Point defects in crystals that contain palladium: outward shift of the neighbours, maximum shift of a host atom, defect formation energy and density of states near the Fermi level

The table lists the outward shift of the neighbours, maximum shift of a host atom, defect formation energy and density of states near the Fermi level of 9 point defects in crystals that contain palladium, calculated with PBE in the unnamed code.

\begin{tabular}{lrrrrrr}
\hline
crystal & crystal structure & defect & mean outward shift of neighbours (Å) & max. shift of a host atom (Å) & defect formation energy (eV) & DOS within 0.4 eV of the Fermi level (states/eV per atom) \\
\hline
GdPdRuSi2 & I-4m2 & Si vacancy, cell of 24 atoms & 0.0 & 0.085 & 3.04 & 0.611 \\
NiPd2IrGe2 & P2\_1/m & Pd-on-Ge antisite (next to 3 Ir, 1 Ni and 5 Pd), cell of 24 atoms & 0.1 & 0.473 & 2.11 & 0.563 \\
NiPdSi2 & P2\_1/m & Ni vacancy, cell of 31 atoms & -0.1 & 0.215 & 1.76 & 0.317 \\
MnFePd6 & Fm-3m & Fe vacancy, cell of 31 atoms & 0.0 & 0.008 & 1.66 & 0.878 \\
Pd3Pb2As & R-3m & Pb-on-Pd antisite, cell of 24 atoms & 0.1 & 0.226 & 1.37 & 0.409 \\
Pd3PtSiGe3 & Pm & Si vacancy, cell of 31 atoms & 0.1 & 0.157 & 1.16 & 0.288 \\
Fe5CoNi2Pd2 & P2/m & Fe-on-Ni antisite, cell of 30 atoms & 0.0 & 0.044 & 0.41 & 0.881 \\
Fe2Ni2PdPt3 & Cmmm & Fe-on-Pd antisite, cell of 32 atoms & 0.0 & 0.064 & -0.05 & 0.884 \\
Zn2Cd4PdPt & Pmm2 & Pd-on-Zn antisite (next to 8 Cd, 2 Pt and 2 Zn), cell of 32 atoms & 0.0 & 0.139 & -0.78 & 0.342 \\
\hline
\end{tabular}

The maximum shift of a host atom mostly decreases as the density of states near the Fermi level increases, so a higher density of states near the Fermi level usually means a smaller maximum shift of a host atom. The tendency does not hold for the Pd-on-Ge antisite in NiPd2IrGe2 and the Si vacancy in Pd3PtSiGe3. Although the Pd-on-Ge antisite in NiPd2IrGe2 has a higher density of states near the Fermi level, 0.563 states/eV per atom compared with 0.288 states/eV per atom, its maximum shift of a host atom of 0.473 Å is larger than the 0.157 Å of the Si vacancy in Pd3PtSiGe3.

The defects considered are neutral. Defect energies are given for atoms exchanged with the pure elements.